Take 12 crystals that contain germanium. Their densities of states near the Fermi level, as listed below, were obtained from PBEsol calculations in PySCF. The geometries were fixed in advance. They had been relaxed with r2SCAN. The mean atomic mass is not a calculated result. It follows directly from the formula.

| crystal | DOS within 0.2 eV of the Fermi level (states/eV per atom) | mean atomic mass (u) |
|---|---|---|
| Pt2Ge (I4/mmm) | 0.271 | 154.3 |
| Hf2Ge (I4/mcm) | 0.370 | 143.2 |
| HfTa2Ge6 (C222) | 0.254 | 108.5 |
| Ge4SnPb (P3m1) | 0.121 | 102.7 |
| GeSn (zinc blende) | 0.043 | 95.7 |
| GeSn (NiAs type) | 0.539 | 95.7 |
| LaRhGe3 (I4mm) | 0.306 | 91.9 |
| WMoSi2Ge2 (Cm) | 0.138 | 80.2 |
| NbGe2 (P6_222) | 0.433 | 79.4 |
| TaNb3Si3Ge (Pm) | 0.393 | 77.1 |
| Si3Ge3PbC (P3m1) | 0.116 | 65.2 |
| TaSi3Ge3C (P3m1) | 0.287 | 61.9 |

Now compare the mean atomic mass with the density of states near the Fermi level. In this table there is no clear relation between them. Take WMoSi2Ge2 and NbGe2. The mean atomic mass barely differs, 80.2 u versus 79.4 u. The density of states near the Fermi level does differ, 0.138 states/eV per atom versus 0.433 states/eV per atom.